The 8 crystals of three elements considered here were each calculated with SevenNet-l3i5, using SevenNet, and their maximum zone-centre phonon frequency without LO shift and shear modulus are collected in the table.

| crystal | structure | max. phonon at Γ, no LO shift (cm⁻¹) | shear modulus (GPa) |
|---|---|---|---|
| Al2SnO5 | Pnma | 951.02 | 55 |
| Al3Ni2Ru | P-3m1 | 323.25 | 49 |
| Ag2SiSe3 | Cmc2_1 | 437.33 | 10 |
| Si3SnC4 | Amm2 | 805.93 | 113 |
| BaZrO3 | cubic perovskite | 471.77 | 88 |
| CrNiTe2 | Imm2 | 208.93 | 26 |
| HfNiO3 | R3c | 703.28 | 71 |
| Si2Ge3Sn | I-4m2 | 337.43 | 28 |

Crystals with a higher maximum zone-centre phonon frequency without LO shift tend to have a higher shear modulus as well, although the trend is not without exceptions. Al2SnO5 and BaZrO3 go against this tendency. Al2SnO5 has the higher maximum zone-centre phonon frequency without LO shift of the two (951.02 cm⁻¹ against 471.77 cm⁻¹). Yet its shear modulus is lower: 55 GPa against 88 GPa. The highest shear modulus in the table belongs to Si3SnC4, with 113 GPa. At the other end of the range lies Ag2SiSe3, with 10 GPa.